### Crystals that contain hydrogen and their calculated densities

This entry collects the densities of 16 crystals that contain hydrogen. The values are results of PBE calculations performed with VASP 6.6.1. It should be understood that the mean atomic mass follows from the formula and is not a calculated result.

| crystal | structure | density (g/cm³) | mean atomic mass (u) |
|---|---|---|---|
| Mo2H5 | F-43m | 6.63 | 28.13 |
| TaH3 | P6_3/m | 10.01 | 45.99 |
| RbH3 | Amm2 | 2.18 | 22.12 |
| NaCa2H2 | P6/mmm | 1.13 | 21.03 |
| Na2H5 | I4/mmm | 0.82 | 7.29 |
| NbH | WC type | 7.45 | 46.96 |
| Zr3H | P6_3/mcm | 6.38 | 68.67 |
| CuH2 | P6/mmm | 5.71 | 21.85 |
| NaBeH2 | R-3m | 1.14 | 8.50 |
| CsH | P6_3/mmc | 2.82 | 66.96 |
| Ta2H | C222 | 15.37 | 120.97 |
| SrScH6 | Pm | 3.12 | 17.33 |
| TaH | zinc blende | 13.99 | 90.98 |
| WHCl6 | Fm-3m | 2.83 | 49.69 |
| W4HS8 | Cm | 6.27 | 76.37 |
| Sr3Zn2H | P4mm | 2.98 | 65.77 |

A tendency is apparent: the density is mostly higher in those crystals where the mean atomic mass is higher. The tendency does not hold for CsH and Mo2H5. With a mean atomic mass of 66.96 u, CsH lies above Mo2H5 at 28.13 u, yet the density of CsH is lower, with 2.82 g/cm³ against 6.63 g/cm³.

That CsH is less dense than Mo2H5 is explained by the volume per atom. The value for CsH is 39.43 Å³ and that for Mo2H5 is 7.05 Å³, which more than compensates for the heavier atoms of CsH. The mean density is 13.12 g/cm³ for the 3 crystals that contain tantalum, as against 3.80 g/cm³ for the rest of the table. Of the crystals in the table, Ta2H has the highest density, at 15.37 g/cm³, and Na2H5 the lowest, at 0.82 g/cm³.